Computed values of density, formation energy and mean nearest-neighbour distance for crystals that contain tellurium

Listed here are 6 crystals that contain tellurium together with their density, formation energy and mean nearest-neighbour distance, each calculated with LDA in SIESTA. With LDA, the calculated volumes are usually somewhat smaller than measured, and the densities therefore somewhat larger.

```
crystal	structure	density (g/cm³)	formation energy (eV/atom)	mean nearest-neighbour distance (Å)
NaLiTe2	P6_3/mmc	4.5	-0.6972	2.986
BiSbTe2S	C2/m	6.9	-0.2271	2.870
NbBiTe3Se	Pmn2_1	7.3	-0.2593	2.749
NaGaTe2	I-42d	4.5	-0.5442	2.718
CdHg5Te3S3	P3m1	7.5	-0.1759	2.619
Li2GeTe3	Imm2	4.5	-0.4487	2.608
```

A higher density generally goes together with a higher formation energy in this table. NbBiTe3Se and BiSbTe2S run against this tendency. NbBiTe3Se has the higher density of the two (7.3 g/cm³ against 6.9 g/cm³), yet its formation energy is lower (-0.2593 eV/atom against -0.2271 eV/atom). CdHg5Te3S3 shows the highest formation energy, -0.1759 eV/atom, whereas NaLiTe2 shows the lowest, -0.6972 eV/atom.